The surface energy and density of states near the Fermi level of films with (100) faces from calculation

We start with 10 films with (100) faces. Their surface energy and density of states near the Fermi level were calculated with LDA in CP2K 2026.2, and the table shows the results.

```
crystal         crystal structure    film  surface energy (J/m²)  DOS within 0.2 eV of the Fermi level (states/eV per atom)
CaCo2P2(100)               I4/mmm   5.7 Å                   1.74                                                      0.511
TiNiSi2(100)               Pmn2_1   9.5 Å                   1.76                                                      0.470
Sc3CoC4(100)                 Immm   5.1 Å                   2.72                                                      0.840
TlNi2S2(100)               I4/mmm   3.7 Å                   0.61                                                      0.636
Ti2SiGe(100)                 C2/m   6.5 Å                   1.31                                                      0.666
Si2Ge2SnC(100)               Imm2   5.4 Å                   0.92                                                      0.303
TiSi2(100)                   Fddd   4.7 Å                   2.34                                                      0.605
CoNiSi4(100)               P4/nmm   5.6 Å                   1.95                                                      0.451
YVAs4(100)                 Pmn2_1   3.5 Å                   1.06                                                      0.902
CoGe(100)                    C2/m  11.3 Å                   2.16                                                      0.695
```

The density of states near the Fermi level ranges from 0.303 states/eV per atom for Si2Ge2SnC(100) up to 0.902 states/eV per atom for YVAs4(100). The density of states near the Fermi level and the surface energy seem to vary independently in this set of crystals, with no clear pattern linking them. Taking the mean density of states near the Fermi level of the 5 crystals that contain silicon gives 0.499 states/eV per atom, and the same mean for all the others gives 0.717 states/eV per atom.